Data brief: ionisation energy and electron affinity of films that contain oxygen

The table lists the ionisation energy and electron affinity of 10 films that contain oxygen, calculated with PBEsol in SIESTA. The geometries came from an earlier relaxation with r2SCAN.

```
crystal          crystal structure    film  ionisation energy (eV)  electron affinity (eV)
HfMoO5(010)                     Cm   5.7 Å                   6.630                   4.452
Ta2O5(001)                    C2/c   8.1 Å                   8.069                   5.099
HfO2(100)                   Pca2_1   5.2 Å                   7.285                   3.221
YOF(100)                    P4/nmm   9.5 Å                   4.729                   0.528
Cu2O(111)                    Pn-3m   7.2 Å                   4.836                   4.237
Sc2O3(100)                    C2/m  22.5 Å                   6.447                   2.764
SiO2(010)                       Cc   4.4 Å                   8.392                   2.725
ZrO2(100)                   Pca2_1   5.3 Å                   7.201                   3.529
MgZnO2(001)               I4_1/amd   8.5 Å                   4.391                   2.803
KMgNiIO6(11-20)               P312   5.2 Å                   5.735                   5.586
```

Across the table, the electron affinity ranged from 0.528 eV for YOF(100) to 5.586 eV for KMgNiIO6(11-20). Sorting by the ionisation energy did not bring the electron affinity into any clear order here.